### Computed minimum direct gap, density and volume per atom of crystals that contain zinc

Here are the minimum direct gap, density and volume per atom for 11 crystals that contain zinc. All values were calculated with LDA, using CP2K.

\begin{tabular}{lrrrr}
\hline
crystal & structure & minimum direct gap (eV) & density (g/cm³) & volume per atom (Å³) \\
\hline
Mg5ZnS6 & R3 & 2.86 & 2.4 & 21.772 \\
Zn2Al3GaO8 & Cm & 2.40 & 5.0 & 9.810 \\
ZnSnO2 & P4mm & 1.78 & 5.6 & 16.113 \\
MgZn3O4 & Cm & 1.23 & 5.1 & 11.581 \\
Zn3Cd3SeS5 & P3m1 & 1.04 & 4.9 & 21.952 \\
CaZn2P2 & P-3m1 & 0.99 & 4.3 & 18.024 \\
ZnCd3Te4 & P-4m2 & 0.77 & 5.9 & 31.918 \\
ZnCdTeSe & Pmm2 & 0.48 & 5.8 & 27.353 \\
ZnHgS2 & P3m1 & 0.33 & 6.4 & 21.532 \\
Zn5HgTe4Se2 & P3m1 & 0.29 & 6.2 & 26.519 \\
Zn2AsI & P3m1 & 0.23 & 5.3 & 26.073 \\
\hline
\end{tabular}

The lowest density belongs to Mg5ZnS6, at 2.4 g/cm³. The highest belongs to ZnHgS2, at 6.4 g/cm³. As a rule, a larger minimum direct gap goes with a lower density in this table, with some exceptions. This does not hold for ZnSnO2 and CaZn2P2. Although ZnSnO2 has a larger minimum direct gap, 1.78 eV against 0.99 eV, its density of 5.6 g/cm³ is higher than the 4.3 g/cm³ of CaZn2P2. The same happens with ZnCd3Te4 and Zn2AsI. Although ZnCd3Te4 has a larger minimum direct gap than Zn2AsI (0.77 eV versus 0.23 eV), it has a density of 5.9 g/cm³, which is higher than the 5.3 g/cm³ found for Zn2AsI. The 3 crystals that contain tellurium have a mean density of 6.0 g/cm³, the others one of 4.9 g/cm³.